## Net spin moments per atom, crystals of 5 elements

Net spin moments per atom of 13 crystals of 5 elements, from PBE calculations in SIESTA. Crystal structures relaxed with PBEsol before these calculations. Unlike the other columns, mean atomic mass follows directly from the formula.

| crystal | structure | net moment per atom (μB) | mean atomic mass (u) |
|---|---|---|---|
| Ca6Ti2CoNiO12 | R32 | 0.23 | 29.4 |
| Ca6Ti2ZnCoO12 | R32 | 0.14 | 29.7 |
| Mn2FeCoNi10Pd2 | I4/mmm | 1.20 | 64.0 |
| SrCaHfRuO6 | I-4 | 0.20 | 50.3 |
| SrFePbBiO6 | F-43m | 0.29 | 65.6 |
| HfRuSnPbO6 | F-43m | 0.20 | 70.1 |
| SrCaTiMnO6 | Pmmm | 0.30 | 32.6 |
| BaSrFeBiO6 | F-43m | 0.30 | 58.6 |
| Ti4Ta2CrAlC4 | P-6m2 | 0.22 | 56.7 |
| Al5CoCuPt2Ir | Pm | 0.04 | 84.0 |
| TaNbIr4Mo2Si4 | Pm | 0.09 | 112.2 |
| BaMnWSnO6 | F-43m | 0.47 | 59.1 |
| NaLiTa3MnO8 | R3m | 0.16 | 54.0 |

Mean atomic mass shows no clear dependence on net spin moment per atom among these crystals. Averaged over the 3 crystals that contain iron, net spin moment per atom is 0.60 μB. The remaining crystals average 0.20 μB.